Results for crystals of space group Fm-3m that contain oxygen, minimum direct gap and lattice parameter a

For 20 crystals of space group Fm-3m that contain oxygen I computed the minimum direct gap and lattice parameter a with PBE in CP2K, and the results are collected in the table below.

```
crystal    minimum direct gap (eV)  a (Å)
LaNbPb2O6                      1.6   8.69
YPb2BiO6                       1.8   8.62
Ba2CdWO6                       3.3   8.47
YNbPb2O6                       2.1   8.43
Sr2YSbO6                       3.3   8.42
BaCaZr2O6                      3.1   8.40
NaLaZr2O6                      2.8   8.28
Ba2MgWO6                       3.1   8.22
KLaHf2O6                       3.0   8.22
ScNbPb2O6                      2.5   8.20
NaLaSn2O6                      0.9   8.18
NaLaHf2O6                      3.1   8.17
ZrTiPb2O6                      2.4   8.16
ScTaGe2O6                      1.6   8.04
Sr2GaSbO6                      0.3   8.03
Sr2MgWO6                       3.0   8.01
Sr2TaGaO6                      4.1   7.98
Sr2LiReO6                      1.9   7.95
Ca2SbPO6                       3.1   7.91
Ca2LiReO6                      1.8   7.75
```

Looking at the minimum direct gap, the extremes are Sr2TaGaO6 at 4.1 eV and Sr2GaSbO6 at 0.3 eV. Comparing the lattice parameter a with the minimum direct gap row by row, no consistent pattern shows up. The minimum direct gap decreases monotonically through ScNbPb2O6 2.5 eV, YNbPb2O6 2.1 eV, LaNbPb2O6 1.6 eV, which differ only by one element moving down its group. For ScNbPb2O6 and NaLaSn2O6 the lattice parameter a is practically the same (8.20 Å and 8.18 Å), whereas the minimum direct gap comes out at 2.5 eV and 0.9 eV respectively. The 3 crystals that contain barium have a mean minimum direct gap of 3.2 eV, against 2.3 eV for the rest.